Band gap, effective hole mass and effective electron mass for a set of crystals of space group R3

Each row is one of 8 crystals of space group R3. The columns give the band gap, effective hole mass and effective electron mass. These are calculated values, obtained with PBEsol in VASP.

```
crystal        band gap (eV)  hole mass (mₑ)  electron mass (mₑ)
MgZrCdGeO6             3.062           1.995                 0.4
YScIn2O6               2.702           1.523                 0.3
LuGa4In3O12            1.869           2.886                 0.2
YAlGaBiO6              2.904           1.628                 0.5
Y2AlGa3In2O12          2.618           1.900                 0.3
Cd3SeS2                0.828           0.257                 0.1
ZrHfCd2O6              2.493           2.191                 0.4
AlIn2N3                0.619           0.300                 0.1
```

Crystals with a larger band gap mostly have a larger effective electron mass as well. There are exceptions. Compare YScIn2O6 and ZrHfCd2O6. YScIn2O6 has the larger band gap, 2.702 eV against 2.493 eV. But its effective electron mass is smaller, 0.3 mₑ against 0.4 mₑ.